### The formation energy, minimum optical phonon frequency and Young's modulus of crystals that contain aluminium

The entries of the following table give the formation energy, minimum optical phonon frequency and Young's modulus of 14 crystals that contain aluminium, as computed with MACE-MPA-0 in MACE.

| crystal | structure | formation energy (eV/atom) | min. optical phonon at Γ (cm⁻¹) | Young's modulus (GPa) |
|---|---|---|---|---|
| AlIn4As2P3 | Cm | -0.300 | 52 | 73 |
| ZnAlCo | half-Heusler | -0.029 | 193 | 67 |
| Ti3AlSi | Pm-3m | 0.132 | -146 | 120 |
| Sc3AlO6 | R-3 | -3.498 | 152 | 224 |
| Nb12AlAgPt2 | P2/m | -0.226 | 63 | 201 |
| YAl4InN6 | Cm | -1.108 | 87 | 167 |
| AlGa2In3N6 | Cm | -0.349 | 83 | 169 |
| AlGa3In2N6 | Cm | -0.421 | 86 | 196 |
| Mn3Al5CdCu3 | P4mm | -0.185 | 57 | 92 |
| AlCo2Rh | R-3m | -0.075 | 94 | 220 |
| ScAlGaN3 | Imm2 | -1.017 | 38 | 274 |
| Zn3AlInPt3 | Amm2 | -0.450 | 42 | 76 |
| Li2LaAl | Heusler | -0.184 | 157 | 80 |
| Al2CoNi2 | I4/mmm | -0.493 | 149 | 197 |

Neither a rising nor a falling tendency of the Young's modulus with the minimum optical phonon frequency can be made out in these data. For the 3 crystals that contain cobalt, the minimum optical phonon frequency averages 145 cm⁻¹. The remaining entries average 61 cm⁻¹. Of the crystals listed, ZnAlCo has the highest minimum optical phonon frequency (193 cm⁻¹), while the lowest minimum optical phonon frequency belongs to Ti3AlSi (-146 cm⁻¹).

It is worth reading the phonon table with one convention in mind. Imaginary frequencies are listed as negative numbers, and a structure that has one is not stable in this form.